Here we look at 12 crystals of four elements. For each one, the table gives the formation energy, estimated Vickers hardness, transverse speed of sound and elastic constant C11 as calculated with PBEsol using Quantum ESPRESSO 7.5.

\begin{tabular}{lrrrr}
\hline
crystal & formation energy (eV/atom) & estimated Vickers hardness (GPa) & transverse speed of sound (km/s) & C11 (GPa) \\
\hline
InB2AsP2 (P3m1) & 0.115 & 6 & 3.0 & 145.7 \\
Ga2BSbAs2 (I-4m2) & 0.085 & 6 & 2.8 & 132.8 \\
AlGaIn2Sb4 (P3m1) & -0.069 & 4 & 2.1 & 80.4 \\
Al2BAs2P (I-4m2) & -0.191 & 8 & 3.9 & 171.1 \\
Al2GaSbAs2 (I-4m2) & -0.260 & 5 & 2.8 & 119.3 \\
AlGa2SbP2 (I-4m2) & -0.310 & 6 & 3.1 & 138.9 \\
Al4SbAs2P (R3m) & -0.351 & 6 & 3.2 & 125.3 \\
AlGa2As2P (I-4m2) & -0.375 & 7 & 3.2 & 143.6 \\
Al2GaAs2P (I-4m2) & -0.432 & 6 & 3.3 & 142.6 \\
Al2GaAs2N (I-4m2) & -0.451 & 7 & 3.3 & 177.8 \\
Al2Ga3InN6 (P-4m2) & -0.770 & 14 & 4.2 & 344.4 \\
Al3BP2N2 (P-4m2) & -0.784 & 14 & 5.6 & 302.1 \\
\hline
\end{tabular}

The highest elastic constant C11 belongs to Al2Ga3InN6, at 344.4 GPa. At the other end sits AlGaIn2Sb4, whose elastic constant C11 of 80.4 GPa is the lowest in the table. As a general pattern, the estimated Vickers hardness tends to be higher where the elastic constant C11 is higher. Some crystals may not follow it. Looking closely, InB2AsP2 and AlGa2As2P do not fit the pattern. The elastic constant C11 is 145.7 GPa for InB2AsP2 and 143.6 GPa for AlGa2As2P, while the estimated Vickers hardness is 6 GPa for InB2AsP2 and 7 GPa for AlGa2As2P, so the estimated Vickers hardness of InB2AsP2 is lower.